The table covers 15 crystals of four elements. Their longitudinal speed of sound, formation energy and shear modulus were not measured but calculated, using PET-OMAD-S as implemented in UPET. Unlike the other columns, the mean atomic mass came directly from the formula of each crystal.

| crystal | longitudinal speed of sound (km/s) | formation energy (eV/atom) | shear modulus (GPa) | mean atomic mass (u) |
|---|---|---|---|---|
| V4AsPC2 (P-3m1) | 7.94 | -0.72 | 134.9 | 42 |
| HfTi2VSi8 (Pm) | 6.96 | -0.59 | 92.8 | 46 |
| TiNbAl12W2 (Pmmm) | 6.46 | -0.28 | 82.7 | 52 |
| Zr8Te3SeN8 (Imm2) | 5.86 | -1.62 | 68.6 | 65 |
| LaSc2S4I (P4/mmm) | 4.45 | -1.73 | 12.7 | 60 |
| Ca2Mg4Te3S3 (C2/m) | 4.45 | -1.33 | 26.4 | 55 |
| Mg3Zn3Se5S (P3m1) | 4.36 | -0.94 | 17.9 | 58 |
| Ga5InSbAs5 (P3m1) | 4.29 | -0.24 | 31.3 | 80 |
| ZnHgSiS4 (I-4) | 3.87 | -0.57 | 22.4 | 60 |
| GaIn3Sb2As2 (P-4m2) | 3.76 | -0.14 | 23.6 | 101 |
| CdCu2SnSe4 (Ama2) | 3.60 | -0.28 | 15.1 | 84 |
| Ge6Te2Se3S (Pm) | 3.59 | -0.19 | 24.1 | 80 |
| BaSrCa2Sn2 (Pmn2_1) | 3.48 | -0.71 | 17.7 | 90 |
| Lu2Au2GeSn (P3m1) | 3.37 | -0.77 | 37.9 | 156 |
| Zn6P3I2Br (P31m) | 3.23 | -0.34 | 12.9 | 68 |

The longitudinal speed of sound was highest for V4AsPC2 and lowest for Zn6P3I2Br, with values of 7.94 km/s and 3.23 km/s. A higher mean atomic mass tended to go with a lower longitudinal speed of sound in this table. GaIn3Sb2As2 and Zn6P3I2Br did not fit this. The mean atomic mass of GaIn3Sb2As2 was higher (101 u against 68 u), but its longitudinal speed of sound, 3.76 km/s, was higher than the 3.23 km/s of Zn6P3I2Br. Of the crystals in the table, 3 contain tin. Their mean longitudinal speed of sound was 3.48 km/s, against 4.94 km/s for the others.